For this exercise, the minimum direct gap, density and mean nearest-neighbour distance of 10 crystals of space group I4/mcm were calculated with LDA, using CP2K, and collected in the table below.

```json
[
  {"crystal": "NaInTe2", "minimum direct gap (eV)": 0.6, "density (g/cm³)": 5.53, "mean nearest-neighbour distance (Å)": 2.97},
  {"crystal": "CsInSe2", "minimum direct gap (eV)": 1.6, "density (g/cm³)": 5.42, "mean nearest-neighbour distance (Å)": 2.84},
  {"crystal": "NaAlTe2", "minimum direct gap (eV)": 1.2, "density (g/cm³)": 4.61, "mean nearest-neighbour distance (Å)": 2.81},
  {"crystal": "KInSe2", "minimum direct gap (eV)": 1.7, "density (g/cm³)": 4.91, "mean nearest-neighbour distance (Å)": 2.80},
  {"crystal": "AlBiO3", "minimum direct gap (eV)": 1.5, "density (g/cm³)": 8.98, "mean nearest-neighbour distance (Å)": 2.00},
  {"crystal": "Na3SeO4F", "minimum direct gap (eV)": 3.6, "density (g/cm³)": 3.51, "mean nearest-neighbour distance (Å)": 1.98},
  {"crystal": "YAlO3", "minimum direct gap (eV)": 3.6, "density (g/cm³)": 5.63, "mean nearest-neighbour distance (Å)": 1.94},
  {"crystal": "AlInO3", "minimum direct gap (eV)": 0.9, "density (g/cm³)": 6.53, "mean nearest-neighbour distance (Å)": 1.92},
  {"crystal": "ScAlO3", "minimum direct gap (eV)": 2.7, "density (g/cm³)": 4.43, "mean nearest-neighbour distance (Å)": 1.89},
  {"crystal": "AlGaO3", "minimum direct gap (eV)": 0.7, "density (g/cm³)": 5.28, "mean nearest-neighbour distance (Å)": 1.86}
]
```

Comparing the columns for mean nearest-neighbour distance and minimum direct gap revealed no clear tendency in either direction. In this set, the mean nearest-neighbour distance ranged from 1.86 Å for AlGaO3 to 2.97 Å for NaInTe2.